# Hydrogen interstitials: maximum shift of a host atom and defect formation energy

For 16 hydrogen interstitials, we calculated the maximum shift of a host atom and defect formation energy with PET-OMAD-S, using UPET, and collect the results here.

```
crystal     crystal structure                            defect  max. shift of a host atom (Å)  defect formation energy (eV)
Zr2HfCN2                 P3m1  H interstitial, cell of 25 atoms                          0.100                         1.149
Al5Mo                  P6_322  H interstitial, cell of 37 atoms                          0.101                         0.493
MgZnCdO3                   Cm  H interstitial, cell of 37 atoms                          0.341                         0.476
Si2GeSn                  P3m1  H interstitial, cell of 37 atoms                          0.510                         0.812
W7Mo                     C2/m  H interstitial, cell of 33 atoms                          0.071                         0.719
Zn2Cd4SeS5                 Cm  H interstitial, cell of 25 atoms                          0.688                         1.337
Ti2TaNbB8                Pmmm  H interstitial, cell of 25 atoms                          0.030                         1.375
Co4Si3Ge                   R3  H interstitial, cell of 33 atoms                          0.085                         0.685
AuPd2Te6                P-31m  H interstitial, cell of 28 atoms                          0.374                         0.713
Sb                       R-3m  H interstitial, cell of 33 atoms                          0.230                         0.829
YTi2Ga4                I4/mmm  H interstitial, cell of 29 atoms                          0.105                        −0.440
Ge5C                     P3m1  H interstitial, cell of 25 atoms                          0.571                        −0.312
Si7Ge3                     Cm  H interstitial, cell of 31 atoms                          0.453                         1.239
Y8SbAs3Te4               R-3m  H interstitial, cell of 33 atoms                          0.145                        −0.034
SrPd2Ge2               I4/mmm  H interstitial, cell of 26 atoms                          0.101                         0.180
WMoC                    I-4m2  H interstitial, cell of 31 atoms                          0.028                        −0.145
```

Of all entries, the H interstitial in Ti2TaNbB8 has the highest defect formation energy, at 1.375 eV, and the H interstitial in YTi2Ga4 the lowest, at −0.440 eV. For these crystals, knowing the maximum shift of a host atom says little about the defect formation energy. Each defect is neutral, with its energy given for atoms exchanged with the pure elements.